### Calculated densities of states near the Fermi level of crystals of space group Pm

Using GPAW at the PBE level, we obtain the densities of states near the Fermi level for 12 crystals of space group Pm. The table below summarizes them. The crystal structures used here come from an earlier relaxation with PBEsol. We derive the mean atomic mass from the formula alone, not from the calculations.

```
crystal        mean atomic mass (u)  DOS within 0.2 eV of the Fermi level (states/eV per atom)
TaWMo6                          118                                                      0.555
NiPdPt2Si2Ge2                    95                                                      0.293
NiPt2IrSi4                       94                                                      0.246
Ni3Cu2AuSn2                      92                                                      0.520
Ti2Ta2Si3Ge                      77                                                      0.438
HfTi2IrSi4                       72                                                      0.492
Ni3PdSiGe3                       66                                                      0.282
TaNi3Si3Ge                       64                                                      0.416
Ni3PdSi3Ge                       55                                                      0.276
HfTi3Si4                         54                                                      0.286
Ti3NiSi4                         39                                                      0.482
Al5Co3                           39                                                      0.638
```

Across the table, the mean atomic mass and the density of states near the Fermi level vary without a recognizable pattern. For the density of states near the Fermi level, Al5Co3 marks the upper end of the table at 0.638 states/eV per atom, and NiPt2IrSi4 marks the lower end at 0.246 states/eV per atom.